## Density and Debye temperature of crystals that contain tellurium

The following data cover 11 crystals that contain tellurium. For each crystal they give the density and Debye temperature, calculated with LDA in CP2K 2026.2.

\begin{tabular}{lrrr}
\hline
crystal & structure & density (g/cm³) & elastic Debye temperature (K) \\
\hline
HgZnTe2 & R3m & 7.09 & 175 \\
Cd4TeSeS2 & P3m1 & 5.47 & 188 \\
Pb2TeS & R-3m & 8.49 & 215 \\
Cd2HgTe3 & P3m1 & 6.64 & 153 \\
CdTe & R3m & 5.94 & 165 \\
CdHgTeSe & P4/mmm & 8.81 & 205 \\
B2Te5 & I4/m & 6.18 & 234 \\
Zn4TeSe3 & Pmm2 & 5.62 & 269 \\
ZnSnTeSe & Pm & 5.94 & 185 \\
Zn2TeSe & I-42d & 5.73 & 256 \\
CdPb2Te2S & P-3m1 & 8.17 & 191 \\
\hline
\end{tabular}

At 8.81 g/cm³, the density of CdHgTeSe is the highest in the set. At 5.47 g/cm³, that of Cd4TeSeS2 is the lowest. The density and the Debye temperature do not appear to be related in any clear way in these data. The mean density is 7.51 g/cm³ over the 3 crystals that contain mercury. Over all other crystals it is 6.44 g/cm³.